This table gathers 11 crystals of space group Cmmm and gives the bulk modulus and Debye temperature of each, as PBEsol predicts them in the unnamed code.

```
crystal	bulk modulus (GPa)	elastic Debye temperature (K)
ZrGeO4	217.87	647.77
ThTiB4	211.11	706.57
AlMoO4	244.40	794.39
NbW	251.66	330.51
Ti6CoNi2W3	189.00	351.13
Al3PtRu2	218.40	490.18
SiSn2PbO8	193.00	519.89
Pb6Te4SeS	47.29	190.29
Nb3Cu	176.49	317.26
V5Al	178.68	468.22
TiNb	147.53	304.05
```

No crystal here has a Debye temperature above that of AlMoO4, 794.39 K, and none falls below that of Pb6Te4SeS, 190.29 K. Where the Debye temperature is higher, the bulk modulus tends to be higher too. Compare ThTiB4 with NbW. The Debye temperature is higher for ThTiB4, 706.57 K against 330.51 K, and still the bulk modulus of ThTiB4 is lower: 211.11 GPa against 251.66 GPa.